**Calculated mean nearest-neighbour distance and density of crystals that contain oxygen**

For 17 crystals that contain oxygen, the mean nearest-neighbour distance and density were calculated with PBEsol, using GPAW 26.7.0, and the results are collected in the following table. Unlike the other columns, the mean atomic mass is obtained from the formula alone and was not calculated.

```
crystal     structure  mean nearest-neighbour distance (Å)  density (g/cm³)  mean atomic mass (u)
CaZrTiPbO6       Amm2                               2.0296            6.186                  48.2
Sr2TiBiO6       Fm-3m                               2.1570            6.333                  52.8
SrHfMoO6        F-43m                               2.0211            6.102                  50.9
Ca2TiMnO6       Fm-3m                               2.0297            4.284                  27.9
CoP2O6       P4_2/mnm                               1.7546            4.870                  24.1
Ba2CdGe2O7    P-42_1m                               1.9613            5.175                  53.7
Y2GaInO6        P-6m2                               2.0698            5.764                  45.8
Ge2SnS2O4          P1                               1.8905            4.123                  43.6
V2GeO            Cmmm                               2.1260            6.457                  47.6
CaMg2P2O8         R3m                               1.6749            3.414                  21.4
TiSnO4           P6_3                               1.8234            2.595                  38.4
Zr3SnO8         Pm-3m                               2.1915            6.654                  43.4
ZrHf3O8          C222                               2.0606            7.447                  62.9
CrO2         fluorite                               2.0172            5.519                  28.0
BaBiO3            R-3                               2.2630            7.973                  78.9
TiSiO4          P-3m1                               1.6948            1.895                  23.3
YV2BiO8           I-4                               1.8347            6.046                  44.0
```

The mean nearest-neighbour distance and the density are seen to rise together in most cases, so that crystals with a larger mean nearest-neighbour distance tend to show a higher density. The trend does not hold for Ca2TiMnO6 and YV2BiO8: although Ca2TiMnO6 has the larger mean nearest-neighbour distance of the two (2.0297 Å against 1.8347 Å), its density of 4.284 g/cm³ is lower than the 6.046 g/cm³ of YV2BiO8. Although the mean nearest-neighbour distance is almost equal for TiSnO4 (1.8234 Å) and YV2BiO8 (1.8347 Å), a clear difference in density is found, 2.595 g/cm³ compared with 6.046 g/cm³.